## Band gap and effective electron mass of crystals that contain hafnium

The following table holds calculated values. It gives the band gap and effective electron mass for 11 crystals that contain hafnium. The calculations used PBE in CP2K. The geometries come from an earlier relaxation with PBEsol, a separate method. The mean atomic mass is fixed by the composition. It was not calculated.

| crystal | structure | band gap (eV) | mean atomic mass (u) | electron mass (mₑ) |
|---|---|---|---|---|
| Hf2CoCuGe2 | R3m | 0.8 | 104.12 | 0.48 |
| HfSn3O8 | C2/m | 2.0 | 55.22 | 0.27 |
| Zr3HfO8 | C2/c | 4.2 | 48.35 | 0.83 |
| Sr2ZrHfO6 | Pmna | 3.7 | 54.09 | 0.61 |
| MgHf2CdO6 | Pmn2_1 | 3.3 | 58.97 | 0.41 |
| KLuHf2O6 | Pmm2 | 3.9 | 66.70 | 0.56 |
| Hf3SnO8 | P3m1 | 4.0 | 65.18 | 1.06 |
| Zr3HfS8 | Amm2 | 0.8 | 59.05 | 0.27 |
| ZrHf3O8 | C222 | 4.3 | 62.89 | 0.62 |
| Sr4ZrHf3O12 | P4/m | 4.0 | 58.46 | 0.65 |
| BaCaHf2O6 | Pm | 3.5 | 63.04 | 0.56 |

Where the band gap is larger, the effective electron mass is usually larger too. Compare ZrHf3O8 with Hf3SnO8. The band gap is larger for ZrHf3O8 (4.3 eV against 4.0 eV). The effective electron mass is smaller for ZrHf3O8 (0.62 mₑ against 1.06 mₑ). This runs against the tendency. Band gaps calculated with PBE are usually smaller than measured ones.